### Crystals of space group R-3m: band gap and shear modulus

The table covers 14 crystals of space group R-3m. Its columns give the band gap and shear modulus, as calculated with PBEsol in VASP. The mean atomic mass comes from the formula alone, not from the calculations.

<table>
<tr><th>crystal</th><th>mean atomic mass (u)</th><th>band gap (eV)</th><th>shear modulus (GPa)</th></tr>
<tr><td>Ti2NbB6</td><td>28.2</td><td>0.0</td><td>254.0</td></tr>
<tr><td>KScO2</td><td>29.0</td><td>3.6</td><td>67.5</td></tr>
<tr><td>Ti3N2</td><td>34.3</td><td>0.0</td><td>97.3</td></tr>
<tr><td>ZrNb2B6</td><td>38.0</td><td>0.0</td><td>225.1</td></tr>
<tr><td>YGaN2</td><td>46.7</td><td>1.4</td><td>45.5</td></tr>
<tr><td>Zn2GaIn3O8</td><td>48.1</td><td>1.4</td><td>63.8</td></tr>
<tr><td>Na4HgAs2</td><td>63.2</td><td>0.5</td><td>10.8</td></tr>
<tr><td>BaHgF4</td><td>69.0</td><td>2.2</td><td>8.0</td></tr>
<tr><td>NaInSe2</td><td>73.9</td><td>1.0</td><td>25.1</td></tr>
<tr><td>Cs2Sn2O3</td><td>78.7</td><td>0.8</td><td>18.2</td></tr>
<tr><td>Cd2SeS</td><td>84.0</td><td>0.0</td><td>33.6</td></tr>
<tr><td>BeAu</td><td>103.0</td><td>0.0</td><td>30.1</td></tr>
<tr><td>ZrHf</td><td>134.9</td><td>0.0</td><td>37.9</td></tr>
<tr><td>Bi</td><td>209.0</td><td>0.0</td><td>14.6</td></tr>
</table>

The mean atomic mass and the shear modulus tend to move in opposite directions. A higher mean atomic mass usually goes with a lower shear modulus. ZrHf and Na4HgAs2 are an exception. ZrHf has the higher mean atomic mass (134.9 u against 63.2 u). Yet its shear modulus is higher, at 37.9 GPa against 10.8 GPa. Of the crystals in the table, Ti2NbB6 has the highest shear modulus, at 254.0 GPa. BaHgF4 has the lowest, at 8.0 GPa.